Calculation record: maximum gap near the Fermi level and maximum atomic spin moment of point defects in crystals that contain aluminium

The table lists the calculated maximum gap near the Fermi level and maximum atomic spin moment of 6 point defects in crystals that contain aluminium. All values were obtained with PBEsol+D3(BJ) in SIESTA. All calculations start from structures relaxed earlier with PBE.

| crystal | crystal structure | defect | max. gap near the Fermi level (eV) | max. spin moment of an atom (μB) |
|---|---|---|---|---|
| Al4SbAs3 | P-43m | Sb vacancy, cell of 31 atoms | 0.82 | 0.140 |
| GaAl3N4 | Pm | O-doped, cell of 32 atoms | 2.40 | 0.311 |
| AlGa3S6 | Cm | Ga vacancy (site 3 of 3), cell of 29 atoms | 0.75 | 0.330 |
| Al2PN | R3m | P vacancy, +0.75% biaxial strain in the (0001) plane, cell of 27 atoms | 0.40 | 0.333 |
| AlF3 | R-3c | Al vacancy, cell of 31 atoms | 7.02 | 0.421 |
| AlGaO3 | C2/m | 5.56% N | 2.24 | 0.532 |

The table shows no clear relation between the maximum atomic spin moment and the maximum gap near the Fermi level. In the table, the maximum gap near the Fermi level of the Al vacancy in AlF3 (7.02 eV) is the largest, and that of the P vacancy in Al2PN (0.40 eV) the smallest.